The following table brings together 10 crystals that contain tin, with formation energy, mean nearest-neighbour distance and band gap for each, as calculated with PBEsol in the program GPAW.

```
crystal,structure,formation energy (eV/atom),mean nearest-neighbour distance (Å),band gap (eV)
Fe2SnPbO6,Fm-3m,-1.14,2.0643,0.00
ScNbSn4,I422,-0.22,2.9088,0.00
Si5Ge6Sn,P3m1,0.07,2.4278,0.00
Sr2VSnS6,P-3m1,-1.10,2.5872,0.00
Zr2GeSnO8,I-42m,-2.59,1.9508,2.53
Si4Ge5Sn,Imm2,0.04,2.4220,0.19
Si14GeSn,Amm2,0.04,2.3660,0.29
Si5Sn,Imm2,0.06,2.3852,0.23
CdAg2Sn,Heusler,0.04,2.9425,0.00
Ge2SnS2O4,P1,-1.12,1.8905,1.63
```

Taken as a group, the 3 crystals that contain oxygen reach an average band gap of 1.39 eV, whereas the rest average 0.10 eV. Broadly speaking, a larger band gap goes hand in hand with a smaller mean nearest-neighbour distance in this table. The comparison between Si4Ge5Sn and Fe2SnPbO6 breaks the pattern. The band gap is 0.19 eV for Si4Ge5Sn and 0.00 eV for Fe2SnPbO6, but the mean nearest-neighbour distance of Si4Ge5Sn, 2.4220 Å, is larger than the 2.0643 Å found for Fe2SnPbO6.